The maximum lasting d-shell moment, Sommerfeld coefficient and maximum instantaneous d-shell moment of 15 crystals that contain niobium were obtained from PBEsol+DMFT calculations run in w2dynamics 1.1.5 on the bands of Quantum ESPRESSO 7.5, and the results are tabulated here. The geometries used here came from an earlier relaxation with r2SCAN. The calculations assume a paramagnet at 600 K.

| crystal | structure | max. lasting moment of a d shell (μB) | Sommerfeld coefficient γ (mJ/(K²·mol of atoms)) | max. instantaneous moment of a d shell (μB) |
|---|---|---|---|---|
| Hf3NbN4 | Pmmm | 0.103 | 0.820 | 1.61 |
| NbIr | P4/mmm | 0.103 | 2.000 | 1.71 |
| TiNbC2 | R-3m | 0.058 | 0.804 | 1.65 |
| NbCo6Mo | P4/mmm | 0.549 | 7.120 | 1.76 |
| Nb2Cu3 | I4/mmm | 0.197 | 1.950 | 1.78 |
| Nb3Al2Mo3 | R32 | 0.121 | 2.650 | 1.77 |
| TaNbCN | R3m | 0.046 | 0.689 | 1.64 |
| Ta3NbO5 | Cm | 0.062 | 0.708 | 1.56 |
| TaNb3B4 | Pm-3m | 0.000 | 0.461 | 1.64 |
| Nb3VN5 | Cm | 0.589 | 1.338 | 1.80 |
| NbCo2 | cubic Laves | 0.249 | 4.854 | 1.75 |
| Nb4N3 | I4/mmm | 0.088 | 1.102 | 1.63 |
| TaNbN2 | P-3m1 | 0.059 | 0.654 | 1.60 |
| NbAl5Pt2 | I4/mmm | 0.166 | 1.234 | 1.72 |
| Ta3NbN5 | Cm | 0.041 | 0.414 | 1.56 |

Crystals with a larger Sommerfeld coefficient mostly had a larger maximum lasting d-shell moment as well. The tendency did not hold for Nb3Al2Mo3 and Nb3VN5. Nb3Al2Mo3 had a Sommerfeld coefficient of 2.650 mJ/(K²·mol of atoms) and a maximum lasting d-shell moment of 0.121 μB, while Nb3VN5 had 1.338 mJ/(K²·mol of atoms) and 0.589 μB, so the larger Sommerfeld coefficient came with the smaller maximum lasting d-shell moment. The values for NbIr and NbAl5Pt2 did not follow the tendency either. The Sommerfeld coefficient was 2.000 mJ/(K²·mol of atoms) for NbIr and 1.234 mJ/(K²·mol of atoms) for NbAl5Pt2, so it was larger for NbIr, and yet the maximum lasting d-shell moment of NbIr, at 0.103 μB, was smaller than the 0.166 μB of NbAl5Pt2. Splitting the table into the 5 crystals that contain tantalum and the rest gave mean Sommerfeld coefficients of 0.585 mJ/(K²·mol of atoms) and 2.387 mJ/(K²·mol of atoms).